Listed below are the distance to the site's neighbours and change in volume per atom of 11 point defects in crystals that contain tantalum. The values were calculated with the unnamed code at the r2SCAN level.

| crystal | crystal structure | defect | mean distance to neighbours (Å) | change in volume (%) |
|---|---|---|---|---|
| TiTaNb2C4 | P4mm | W-doped, cell of 32 atoms | 2.20 | -0.6 |
| TaV4Cr | F-43m | Zr-doped, cell of 24 atoms | 2.96 | 1.4 |
| TaAs | I4_1md | Bi-doped, cell of 36 atoms | 2.75 | 1.7 |
| TaNb4N5 | P-6m2 | 20% C | 2.23 | 1.1 |
| TaNbP2 | Imm2 | 11.1% Ti | 2.52 | -0.1 |
| Ta2Nb3N5 | P-6m2 | Hf-doped, cell of 40 atoms | 2.26 | 0.5 |
| TiTa2O6 | C2/m | 4.17% N | 2.00 | -0.1 |
| TaBiO4 | P-1 | Hf-doped, cell of 24 atoms | 2.09 | -0.7 |
| Zr2Ta5C7 | R-3m | F-doped, cell of 42 atoms | 2.50 | 1.4 |
| Ta2Si | I4/mcm | 6.25% As | 2.64 | 0.3 |
| LiTaO3 | R3c | V-doped, cell of 70 atoms | 1.92 | -0.6 |

A broad positive correlation between change in volume per atom and distance to the site's neighbours is observed, with a larger change in volume per atom mostly going together with a larger distance to the site's neighbours. One counterexample is found in TaNb4N5 with 20% C, whose change in volume per atom is larger than that of TaNbP2 with 11.1% Ti (1.1 % against -0.1 %) while its distance to the site's neighbours is smaller (2.23 Å against 2.52 Å).